Sheets that contain tin: band gap, electron affinity and ionisation energy

Here we collect 13 sheets that contain tin. For each, the band gap, electron affinity and ionisation energy were calculated with r2SCAN+D3(BJ), using VASP. The crystal structures used here had been relaxed beforehand with PBE+D3(BJ).

```
crystal                   form  band gap (eV)  electron affinity (eV)  ionisation energy (eV)
Na2SnH6O6         single layer            4.6                     1.7                    6.30
BaSnF4                2 layers            3.8                     2.1                    5.90
SnO               single layer            3.4                     2.3                    5.71
Mg2SnBr6          single layer            3.2                     3.4                    6.54
SnO2                  3 layers            2.6                     6.1                    8.66
SnPb3I8               2 layers            2.5                     3.7                    6.17
SnPbO2                2 layers            1.9                     3.7                    5.59
SnS2       parallel, S over Sn            1.7                     5.4                    7.05
MgSn2O3               2 layers            1.3                     3.8                    5.10
SnSeS             single layer            1.2                     5.2                    6.44
Sn3Se2S4              2 layers            1.2                     5.2                    6.40
SnSe2             single layer            1.0                     5.3                    6.29
GeSn3Se8          single layer            0.6                     5.5                    6.17
```

- There is a general tendency for the electron affinity to be smaller in crystals whose band gap is larger.
- Not every pair follows this. Although SnO2 has a larger band gap than SnSeS (2.6 eV against 1.2 eV), its electron affinity is larger (6.1 eV against 5.2 eV).
- Na2SnH6O6 has the largest band gap of the table, 4.6 eV. At the other end is GeSn3Se8, with 0.6 eV.
- The 4 crystals that contain selenium have a mean band gap of 1.0 eV, while the others have a mean of 2.8 eV.